Here 9 crystals of three elements are set side by side by their density, volume per atom and minimum direct gap. Every value was computed with PBE using GPAW.

| crystal | density (g/cm³) | volume per atom (Å³) | minimum direct gap (eV) |
|---|---|---|---|
| Na3ScCl6 (P2_1/c) | 2.2 | 24.336 | 4.04 |
| Na3BrCl2 (I4/mmm) | 2.5 | 24.507 | 4.57 |
| NaIO4 (F-43m) | 2.5 | 23.808 | 1.94 |
| MgZnO2 (R3m) | 4.1 | 12.268 | 1.64 |
| Zr3HfSe8 (P-42m) | 6.2 | 24.061 | 0.49 |
| NaBiO2 (P4mm) | 6.5 | 16.878 | 1.56 |
| Ge5SnN8 (F-43m) | 6.5 | 10.835 | 1.44 |
| ScCoTe (half-Heusler) | 6.9 | 18.450 | 1.21 |
| Hf3TiO8 (Amm2) | 8.9 | 11.074 | 2.84 |

Na3ScCl6 has the lowest density in the table (2.2 g/cm³), and Hf3TiO8 the highest (8.9 g/cm³). There is a general trend linking the two properties. Crystals whose volume per atom is larger mostly have a density that is lower. The comparison between ScCoTe and MgZnO2 breaks the pattern. The volume per atom is 18.450 Å³ for ScCoTe and 12.268 Å³ for MgZnO2, but the density of ScCoTe, 6.9 g/cm³, is higher than the 4.1 g/cm³ found for MgZnO2. At first sight it seems odd that ScCoTe is the denser of the two, since its atoms take up more room than those of MgZnO2. The explanation lies in their mass: the atoms of ScCoTe weigh 77 u on average, against 30 u for MgZnO2, and that is enough to outweigh the larger volume per atom. With a volume per atom of 24.507 Å³ for Na3BrCl2 and 24.061 Å³ for Zr3HfSe8, the two crystals are nearly matched, but their density is not, at 2.5 g/cm³ and 6.2 g/cm³. The 4 crystals in the table that contain sodium have a mean density of 3.4 g/cm³, compared with 6.5 g/cm³ for the rest.